### Effective hole mass and minimum direct gap across crystals that contain oxygen

In this section we look at 11 crystals that contain oxygen, whose effective hole mass and minimum direct gap were calculated with r2SCAN in VASP and are given in the table below. The starting point for these calculations was a set of structures already relaxed with PBE. The mean atomic mass in the table is not a result of the calculations but follows directly from the formula.

| crystal | hole mass (mₑ) | mean atomic mass (u) | minimum direct gap (eV) |
|---|---|---|---|
| BaZrAl2O6 (R32) | 1.09 | 37.9 | 3.56 |
| LuTaO4 (I-4m2) | 2.95 | 70.0 | 3.47 |
| BaZrAl2O6 (P4/mmm) | 0.86 | 37.9 | 2.48 |
| ZrTi5N4O6 (Cm) | 0.90 | 30.2 | 2.04 |
| SiGe2SnO8 (Pmmm) | 1.56 | 35.0 | 1.84 |
| Sr2TeO (R-3m) | 0.43 | 79.7 | 1.56 |
| ZrHfGe2O8 (Pmmm) | 2.09 | 45.2 | 1.46 |
| HfMoO5 (Pm) | 2.02 | 50.6 | 1.18 |
| MgZn2CdO4 (P3m1) | 0.73 | 41.4 | 0.80 |
| Rb3K3Ag2O2 (Pmmm) | 1.28 | 62.1 | 0.36 |
| Rb3K3Ag2O2 (P4mm) | 1.28 | 62.1 | 0.33 |

Of the crystals in the table, LuTaO4 has the largest effective hole mass, 2.95 mₑ, and Sr2TeO the smallest, 0.43 mₑ. Comparing the mean atomic mass with the effective hole mass, we find no clear pattern connecting the two for these crystals.